**Comparing longitudinal speed of sound, shear modulus and volume per atom across crystals of space group Pmmm**

The table lists 8 crystals of space group Pmmm together with their longitudinal speed of sound, shear modulus and volume per atom. All values were calculated with EAM in LAMMPS.

```
crystal,longitudinal speed of sound (km/s),shear modulus (GPa),volume per atom (Å³)
Ag3Pt,3.8,42,15.96
CoAg3,4.2,43,15.65
Co3Pd,5.1,55,12.25
CoCu3,4.8,55,11.65
Co2NiPt,4.5,57,11.77
Fe2Ni5Pt,4.8,63,11.29
PdPt3,4.4,64,14.90
Fe2CoNi5,5.4,67,11.12
```

On the whole, a higher longitudinal speed of sound goes with a smaller volume per atom in this table. A few crystals may not follow this. Co3Pd and CoCu3 go against this tendency. Co3Pd has the higher longitudinal speed of sound of the two (5.1 km/s and 4.8 km/s), but its volume per atom of 12.25 Å³ is larger than that of CoCu3, which is 11.65 Å³. For the volume per atom, the two ends of the range are Ag3Pt and Fe2CoNi5. Ag3Pt sits at the top with 15.96 Å³, and Fe2CoNi5 sits at the bottom with 11.12 Å³. It helps to look at a subset. Among the crystals, 3 contain nickel. Their mean volume per atom is 11.39 Å³, against 14.08 Å³ for the remaining ones.